Summary of work function and mean nearest-neighbour distance for films that contain lanthanum

This memo collects calculated work function and mean nearest-neighbour distance for 7 films that contain lanthanum. The calculations were run with PBEsol in GPAW 26.7.0.

| crystal | crystal structure | film | work function (eV) | mean nearest-neighbour distance (Å) |
|---|---|---|---|---|
| LaY2(11-20) | P-6m2 | 7.2 Å | 2.9 | 3.43 |
| La2Al6NiCu(100) | – | 8 Å, Ni at the surface | 3.9 | 2.56 |
| LaScIr6(111) | – | 9 Å, La at the surface | 2.8 | 2.71 |
| LaInCd2(111) | – | 8 Å, Cd at the surface | 3.2 | 3.15 |
| LaRu2P2(101) | I4/mmm | 3.8 Å | 4.5 | 2.42 |
| LaFeGe3(100) | I4mm | 8.6 Å | 4.0 | 2.48 |
| La3Mg(111) | – | 9 Å, La at the surface | 3.1 | 3.47 |

The work function and the mean nearest-neighbour distance mostly move in opposite directions. A crystal with a larger work function usually has a smaller mean nearest-neighbour distance. Compare La3Mg(111) and LaScIr6(111): the work function is larger for La3Mg(111) (3.1 eV as opposed to 2.8 eV), yet the mean nearest-neighbour distance of La3Mg(111) is larger, at 3.47 Å against 2.71 Å. Of the crystals in the table, LaRu2P2(101) has the largest work function, at 4.5 eV, and LaScIr6(111) has the smallest, at 2.8 eV.